# Crystals of the CsCl type: band gap and lattice parameter a

Using VASP 6.6.1 with PBE, the band gap and lattice parameter a were calculated for 8 crystals of the CsCl type. The table shows the results. One column is not a calculated result: the mean atomic mass, which is fixed by the formula.

```
crystal  mean atomic mass (u)  band gap (eV)  a (Å)
RbCd                       99           0.00  4.546
NaI                        75           2.28  4.064
KCl                        37           4.81  3.839
YSb                       105           0.00  3.805
NaCl                       29           3.97  3.506
YBe                        49           0.00  3.416
LiCl                       21           4.43  3.264
BeCd                       61           0.00  3.108
```

For LiCl 4.43 eV, NaCl 3.97 eV, KCl 4.81 eV, where a single element moves down its group, the band gap shows no steady trend. On the whole, the band gap is smaller where the mean atomic mass is higher. Compare NaI with YBe. The mean atomic mass of NaI is higher (75 u against 49 u), while its band gap is larger (2.28 eV against 0.00 eV).